Computed transverse speed of sound and minimum direct gap for a set of crystals that contain indium

The table lists the transverse speed of sound and minimum direct gap of 19 crystals that contain indium, calculated with r2SCAN in the unnamed plane-wave code.

| crystal | structure | transverse speed of sound (km/s) | minimum direct gap (eV) |
|---|---|---|---|
| Cs2InSbBr6 | Fm-3m | 1.4 | 0.26 |
| MgGaInTe4 | I-4 | 1.8 | 1.81 |
| InAgS2 | R-3m | 1.8 | 0.43 |
| ZnIn2Se4 | I-4 | 1.9 | 1.50 |
| InPS4 | I-4 | 2.1 | 2.93 |
| KInSe2 | R-3m | 2.1 | 1.85 |
| InAlSb2 | I-42d | 2.3 | 1.01 |
| InCuO2 | P6_3/mmc | 2.5 | 1.18 |
| GaIn3As2P2 | R3m | 2.6 | 0.46 |
| GaInCu2O4 | P-3m1 | 2.7 | 1.50 |
| AlInAs2 | P-4m2 | 2.7 | 1.19 |
| GaInN2 | P3m1 | 3.4 | 0.67 |
| GaInO3 | R3c | 3.4 | 2.51 |
| ScAlIn2N4 | P-42m | 3.4 | 1.98 |
| GaInO3 | R-3 | 3.4 | 2.60 |
| GaInN2 | P-4m2 | 3.4 | 0.66 |
| AlGaInP3 | P6_3mc | 3.4 | 1.46 |
| Ga2InN3 | Imm2 | 3.7 | 1.06 |
| AlIn2N3 | Immm | 4.1 | 1.75 |

With 2.93 eV, InPS4 showed the largest minimum direct gap of all entries. At the other end, the minimum direct gap of Cs2InSbBr6 was 0.26 eV. The minimum direct gap and the transverse speed of sound did not show any consistent trend with respect to each other in this set.